### Hafnium vacancies: maximum shift of a host atom, defect formation energy and outward shift of the neighbours

This table lists the maximum shift of a host atom, defect formation energy and outward shift of the neighbours of 12 hafnium vacancies. The values were calculated with PBE in the unnamed code.

```
crystal     crystal structure                                                                defect  max. shift of a host atom (Å)  defect formation energy (eV)  mean outward shift of neighbours (Å)
ZrHf3O8                 I-42m                            Hf vacancy (site 2 of 2), cell of 47 atoms                            0.2                         16.02                                 0.121
Hf3TiO8                 I-42m                            Hf vacancy (8-fold site), cell of 23 atoms                            0.5                         15.99                                 0.257
ZrHfC2                   R-3m  Hf vacancy, +1% biaxial strain in the (0001) plane, cell of 31 atoms                            0.1                          9.38                                 0.100
Zr2Hf4C3N3                 Cm                    Hf vacancy (next to 3 C and 3 N), cell of 23 atoms                            0.1                          5.42                                 0.110
Zr2HfTiSi4                 Pm                                          Hf vacancy, cell of 31 atoms                            0.1                          3.50                                −0.084
Zr2HfSiO8                Cmmm                                          Hf vacancy, cell of 47 atoms                            0.3                         14.24                                 0.173
HfSi                     Pnma                                          Hf vacancy, cell of 31 atoms                            0.1                          3.45                                −0.079
HfSnO4                   Cmmm                                          Hf vacancy, cell of 23 atoms                            0.2                         16.68                                 0.160
HfAl2                P6_3/mmc                                          Hf vacancy, cell of 35 atoms                            0.1                          1.48                                 0.010
BaSrHfTiO6              F-43m                                          Hf vacancy, cell of 39 atoms                            0.3                         15.10                                 0.093
HfTi3CN3                  R3m                                          Hf vacancy, cell of 31 atoms                            0.1                          4.64                                 0.062
ZrHf                  WC type                                          Hf vacancy, cell of 35 atoms                            0.0                          2.22                                −0.008
```

Most crystals with a larger outward shift of the neighbours also show a higher defect formation energy. This does not have to hold for every pair. One exception can be seen when the Hf vacancy in HfAl2 is compared with the Hf vacancy in Zr2HfTiSi4. The Hf vacancy in HfAl2 has the larger outward shift of the neighbours, 0.010 Å against −0.084 Å. But its defect formation energy is lower, 1.48 eV against 3.50 eV. The mean defect formation energy differs between two groups. It is 15.61 eV for the 5 crystals that contain oxygen. It is 4.30 eV for the others. Every defect in this list is neutral. Atoms are exchanged with the pure elements to form it, and the energies are given on that basis.